For 8 crystals of space group Fm-3m, we calculated the minimum direct gaps with LDA in VASP, and the results are collected below. For the structures, we used geometries relaxed with PBE. The mean atomic mass depends only on the formula, so it is not an outcome of the calculations.

```
crystal	mean atomic mass (u)	minimum direct gap (eV)
Ba2NaReO6	58.0	1.89
Rb2SnBr6	85.5	1.13
ScPb2SbO6	67.7	2.55
Ba2TlReO6	76.1	0.43
Ba2LiReO6	56.4	1.85
Ba2TiSnO6	53.7	2.69
K2PdCl6	44.1	1.02
Sr2TaInO6	56.7	3.91
```

In this set, Ba2TlReO6 has the smallest minimum direct gap, at 0.43 eV, and Sr2TaInO6 the largest minimum direct gap, at 3.91 eV. We see no consistent pattern between the mean atomic mass and the minimum direct gap among these entries.